The table below lists the lattice parameter a, density of states near the Fermi level and Fermi velocity of 19 crystals with the Heusler structure that contain palladium, as calculated with LDA in VASP.

| crystal | a (Å) | DOS within 0.2 eV of the Fermi level (states/eV per atom) | mean Fermi velocity (×10⁵ m/s) |
|---|---|---|---|
| Al2AuPd | 6.16 | 0.207 | 12.49 |
| Li2AuPd | 5.88 | 0.213 | 10.95 |
| LiGa2Pd | 6.02 | 0.215 | 10.89 |
| LiAl2Pd | 6.00 | 0.221 | 10.75 |
| LiIn2Pd | 6.44 | 0.251 | 10.66 |
| AuHgPd2 | 6.35 | 0.295 | 8.10 |
| Li2CdPd | 6.06 | 0.311 | 9.21 |
| AuPd2Bi | 6.52 | 0.357 | 8.05 |
| InAuPd2 | 6.34 | 0.371 | 9.17 |
| CuPd2Sn | 6.18 | 0.374 | 9.30 |
| LiPd2Sn | 6.20 | 0.387 | 8.82 |
| LiPd2Ge | 5.95 | 0.436 | 7.25 |
| LuPd2Sn | 6.56 | 0.441 | 5.60 |
| LiPdSn2 | 6.61 | 0.442 | 7.85 |
| Au2PdSn | 6.49 | 0.454 | 7.69 |
| ScPd2Sn | 6.44 | 0.484 | 4.86 |
| Ni2PdSn | 5.96 | 0.553 | 6.02 |
| TiPd2Sn | 6.33 | 0.627 | 3.37 |
| Mn2AuPd | 6.14 | 0.737 | 4.93 |

The density of states near the Fermi level ranges from 0.207 states/eV per atom for Al2AuPd to 0.737 states/eV per atom for Mn2AuPd. Crystals with a higher Fermi velocity mostly have a lower density of states near the Fermi level. This does not hold for CuPd2Sn and AuHgPd2. The Fermi velocity of CuPd2Sn is higher (9.30 ×10⁵ m/s against 8.10 ×10⁵ m/s), but its density of states near the Fermi level is higher (0.374 states/eV per atom against 0.295 states/eV per atom).